**Table of maximum atomic spin moment and density of states near the Fermi level for crystals of space group P4/mmm**

The table below lists the maximum atomic spin moment and density of states near the Fermi level of 12 crystals of space group P4/mmm, all calculated with r2SCAN in VASP 6.6.1.

| crystal | max. spin moment of an atom (μB) | DOS within 0.2 eV of the Fermi level (states/eV per atom) |
|---|---|---|
| CoRu | 1.4 | 1.2 |
| Co2NiIr | 2.1 | 0.9 |
| MnFe2NiPt2 | 4.0 | 0.7 |
| MnCoPt6 | 4.1 | 0.7 |
| MnIn2 | 3.7 | 0.5 |
| TaVP2 | 2.1 | 0.5 |
| MnZn2 | 3.6 | 0.5 |
| Mn4Al5Ni | 2.8 | 0.5 |
| Al4CoNi3 | 1.0 | 0.4 |
| NaLaRu2O6 | 1.4 | 0.2 |
| LaTiAl2O6 | 1.0 | 0.1 |
| NbFePb2O6 | 4.1 | 0.1 |

In this table the maximum atomic spin moment and the density of states near the Fermi level show no clear relation to each other. If we split the table into the 5 crystals that contain manganese and the rest, the mean maximum atomic spin moment comes out at 3.6 μB and 1.9 μB respectively.